This page collects 9 crystals with the cubic perovskite structure that contain fluorine together with their band gaps, which we calculated with PBE using GPAW. The crystal structures used here had been relaxed beforehand with PBEsol. The mean atomic mass is included for reference and is fixed by the formula, not by any calculation.

```
crystal,band gap (eV),mean atomic mass (u)
CsMgF3,7.085,43
CsCaF3,7.289,46
CsMnF3,3.048,49
CsSrF3,6.471,56
CsMoF3,0.000,57
CsCdF3,3.345,60
CsSnF3,1.429,62
CsHfF3,0.000,74
TlSnF3,0.404,76
```

No steady trend appears in the series CsMgF3 7.085 eV, CsCaF3 7.289 eV, CsSrF3 6.471 eV: as one element is exchanged for the next one down its group, the band gap changes direction along the way. The mean atomic mass and the band gap broadly move in opposite directions here, with a higher mean atomic mass typically paired with a smaller band gap. CsSnF3 and CsMoF3 break the pattern: CsSnF3 has the higher mean atomic mass of the two (62 u versus 57 u), and still its band gap (1.429 eV) is larger than that of CsMoF3 (0.000 eV).